**Films that contain molybdenum and their density of states near the Fermi level and work function**

For 10 films that contain molybdenum we calculated the density of states near the Fermi level and work function with PBE+rVV10L in VASP, and the table collects those values. Just so it's clear, the relaxation of the structures was done earlier, with PBE.

```
crystal          crystal structure                    film  DOS within 0.2 eV of the Fermi level (states/eV per atom)  work function (eV)
TiMo(100)                     Cmmm                   7.9 Å                                                       1.29                 3.8
TiMoSi2(100)                     –  8 Å, Ti at the surface                                                       0.74                 4.4
Nb3Mo4(001)                   C2/m                  21.3 Å                                                       0.73                 3.7
Mo2AsP(010)                 Pmc2_1                  19.2 Å                                                       0.65                 3.6
ZrTiMo2Si4(100)                  –  8 Å, Zr at the surface                                                       0.63                 3.9
MoN(11-20)                 WC type                   8.6 Å                                                       0.61                 4.4
TiTaMo2Si4(100)                  –  8 Å, Ta at the surface                                                       0.60                 4.5
WMoSi2Ge2(010)                Amm2                   9.3 Å                                                       0.51                 4.4
TaMoN2(10-10)                P-3m1                   7.5 Å                                                       0.45                 4.5
MoB2(11-20)                   R-3m                   9.1 Å                                                       0.44                 4.9
```

There's a tendency here in the other direction. Where the work function is larger, the density of states near the Fermi level is usually lower. Against the trend, TiMo(100) has a larger work function than Mo2AsP(010), 3.8 eV against 3.6 eV, and a density of states near the Fermi level that is higher, 1.29 states/eV per atom against 0.65 states/eV per atom. For the density of states near the Fermi level, the 4 crystals that contain titanium give a mean of 0.81 states/eV per atom, and all the others a mean of 0.56 states/eV per atom.